Change in volume per atom, density of states near the Fermi level and distance to the site's neighbours across point defects in crystals that contain niobium

For 9 point defects in crystals that contain niobium the change in volume per atom, density of states near the Fermi level and distance to the site's neighbours were computed with PBEsol, using VASP 6.6.1, and the results are listed below.

```
crystal,crystal structure,defect,change in volume (%),DOS within 0.4 eV of the Fermi level (states/eV per atom),mean distance to neighbours (Å)
Ta5NbN6,Pmm2,"C-doped, cell of 24 atoms",0.416,0.24,2.21
Nb6AlGa,Pm-3,"Zn-doped, cell of 32 atoms",-0.066,1.24,2.87
Nb3As,Pm-3n,25% Ge,0.311,0.82,2.84
Hf3Ta2NbC6,Pmm2,8.33% N,-0.289,0.24,2.29
NbMoN2,Pmm2,25% C,0.917,0.25,2.19
BaSrNb2O6,P4/mmm,16.7% N,0.121,0.19,2.00
NbCo4Mo,F-43m,"Sc-doped, cell of 24 atoms",0.579,1.63,2.79
TiTaNbC3,P-3m1,16.7% Sc,0.275,0.30,2.24
Nb3Ga,Pm-3n,12.5% Cd,0.889,1.23,2.94
```

Crystals with a larger distance to the site's neighbours tend to have a higher density of states near the Fermi level as well, though this is a tendency rather than a strict rule. Nb3Ga with 12.5% Cd goes against this. Its distance to the site's neighbours is larger than that of Sc-doped NbCo4Mo (2.94 Å against 2.79 Å), yet its density of states near the Fermi level is lower (1.23 states/eV per atom against 1.63 states/eV per atom). At the top end of the density of states near the Fermi level column sits Sc-doped NbCo4Mo with 1.63 states/eV per atom. At the bottom end sits BaSrNb2O6 with 16.7% N with 0.19 states/eV per atom.